For 18 crystals that contain phosphorus, the elastic constant C44 and volume per atom were calculated with PET-MAD-S 1.6 using UPET, and the results are collected in the table below.

```
crystal,C44 (GPa),volume per atom (Å³)
TiWPC (P-6m2),183,12.41
TiWPC (R3m),126,12.69
HfTiPC (P3m1),85,13.88
MoP (WC type),152,14.42
WP (I4_1md),107,14.45
Li2LaYCu4P4 (P-3m1),44,15.56
TaP (I4_1md),97,15.68
GaBAsP (R3m),67,16.82
ZrHf2PC (R3m),71,17.33
Zr2Ge2PCl (P4mm),68,18.36
MgHg2AsP (P3m1),7,22.01
Hf2ZnGeP4 (I-4),14,22.84
Y3TlP4 (Pm-3m),27,23.27
Ag3Bi2PSe6 (P-3m1),21,23.27
Y2BiP3 (P-6m2),37,24.22
Sn3P4 (P6_3/m),16,29.65
K4BeAsP (R3m),4,32.89
K2Cd2SbP (P3m1),4,34.80
```

Splitting the table, the 3 entries that contain tungsten average 139 GPa in elastic constant C44, compared with 48 GPa for the others. As a rule, though not without exceptions, the crystals with a higher elastic constant C44 are those with a smaller volume per atom. An exception is Y2BiP3 compared with MgHg2AsP: although the elastic constant C44 of Y2BiP3 is higher (37 GPa against 7 GPa), its volume per atom is larger (24.22 Å³ against 22.01 Å³).